This table gives calculated change in volume per atom and substitution energy for 12 mercury-doped crystals. The calculations used PBEsol and were run in VASP.

| crystal | crystal structure | defect | change in volume (%) | substitution energy (eV) |
|---|---|---|---|---|
| GaInAsP | P3m1 | Hg-doped, cell of 32 atoms | −0.5 | 0.88 |
| AgInTe2 | R-3m | Hg-doped, cell of 28 atoms | −0.4 | 0.61 |
| AlBSb2 | R3m | Hg-doped, cell of 28 atoms | 0.1 | 0.55 |
| Na3AgO | Pm-3m | Hg-doped, cell of 35 atoms | 0.4 | −0.66 |
| GaInTe2 | R-3m | Hg-doped, cell of 28 atoms | 0.7 | 0.13 |
| Ga6Sb5As | Pmm2 | Hg-doped, cell of 24 atoms | 0.8 | 0.76 |
| MgAl2S4 | Pnma | Hg-doped, cell of 28 atoms | 1.0 | 3.86 |
| Ti4C3 | R-3m | Hg-doped, cell of 28 atoms | 1.6 | 3.52 |
| Ga2Au | antifluorite | Hg-doped, cell of 24 atoms | 1.8 | 0.64 |
| Al2GaN3 | P3m1 | Hg-doped, cell of 48 atoms | 2.1 | 7.09 |
| Na3BiO4 | P2/c | Hg-doped, cell of 32 atoms | 2.2 | 2.60 |
| BN | zinc blende | Hg-doped, cell of 54 atoms | 5.6 | 14.41 |

Crystals with a higher substitution energy generally have a larger change in volume per atom as well. Compared with Hg-doped GaInTe2, Hg-doped GaInAsP has a higher substitution energy (0.88 eV versus 0.13 eV) but a smaller change in volume per atom (−0.5 % versus 0.7 %), contrary to the general pattern.

Similarly, Hg-doped AgInTe2 has a higher substitution energy than Hg-doped Na3AgO (0.61 eV and −0.66 eV, respectively), whereas its change in volume per atom is smaller, at −0.4 % against 0.4 % for Hg-doped Na3AgO. Values of the change in volume per atom extend from 5.6 % in the case of Hg-doped BN to −0.5 % in the case of Hg-doped GaInAsP. The 3 crystals that contain indium have a mean change in volume per atom of −0.1 %, compared with 1.7 % for the rest. For the neutral defects listed, energies refer to exchange of atoms with the pure elements.